Computed mean nearest-neighbour distance, density of states near the Fermi level and work function for films with (001) faces

For 8 films with (001) faces, the table lists the mean nearest-neighbour distance, density of states near the Fermi level and work function as computed with PBEsol. I ran all calculations in Quantum ESPRESSO.

```
crystal         crystal structure                     film  mean nearest-neighbour distance (Å)  DOS within 0.2 eV of the Fermi level (states/eV per atom)  work function (eV)
Ti3CN2(001)                I4/mmm                   12.7 Å                               2.0783                                                        0.4                3.01
HfTi2V2N5(001)               Immm                   22.4 Å                               2.0475                                                        0.6                3.08
LaAl4Co(001)                 Pmma                    6.9 Å                               2.5543                                                        0.9                3.24
Ni2Pt(001)                      –  10 Å, Pt at the surface                               2.4475                                                        1.6                5.63
Ni2Cu3(001)                  C2/m                    7.9 Å                               2.4076                                                        1.2                4.58
CaBi2(001)                   Cmcm                    4.5 Å                               3.0659                                                        0.8                3.76
TiNb2(001)                      –  10 Å, Ti at the surface                               2.7637                                                        1.3                3.41
Hf3C2N(001)                I4/mmm                   13.7 Å                               2.2207                                                        0.2                3.29
```

I find the largest work function for Ni2Pt(001) and the smallest for Ti3CN2(001), at 5.63 eV and 3.01 eV respectively. In general, the work function is larger where the density of states near the Fermi level is higher, although the trend is not strict. Compare HfTi2V2N5(001) and Hf3C2N(001). The density of states near the Fermi level of HfTi2V2N5(001) is higher (0.6 states/eV per atom against 0.2 states/eV per atom), but its work function is smaller (3.08 eV against 3.29 eV), contrary to the tendency.